**Computed maximum shift of a host atom and defect formation energy of hydrogen interstitials**

Below are 9 hydrogen interstitials. For each one, the table shows the maximum shift of a host atom and defect formation energy that come out of our SevenNet-l3i5 calculations in SevenNet.

```
crystal,crystal structure,defect,max. shift of a host atom (Å),defect formation energy (eV)
Ge5C,I-4m2,"H interstitial, cell of 31 atoms",1.01,-0.3
Y2TaNbO8,C2,"H interstitial, cell of 25 atoms",0.32,1.4
IrO2,P4_2/mnm,"H interstitial, cell of 25 atoms",0.24,-0.1
K2Na3F5,R-3m,"H interstitial, cell of 31 atoms",0.23,3.0
Ca2ZnN2,I4/mmm,"H interstitial, cell of 26 atoms",0.22,-0.6
PbSe,rock salt,"H interstitial, cell of 33 atoms",0.19,1.0
PbO2,Pbcn,"H interstitial, cell of 25 atoms",0.18,-1.7
NiBi,NiAs type,"H interstitial, cell of 33 atoms",0.15,0.3
TaWMoP3,P3m1,"H interstitial, cell of 25 atoms",0.10,0.8
```

We find no clear link between maximum shift of a host atom and defect formation energy across this table. The defects are neutral, and their energies are for atoms exchanged with the pure elements.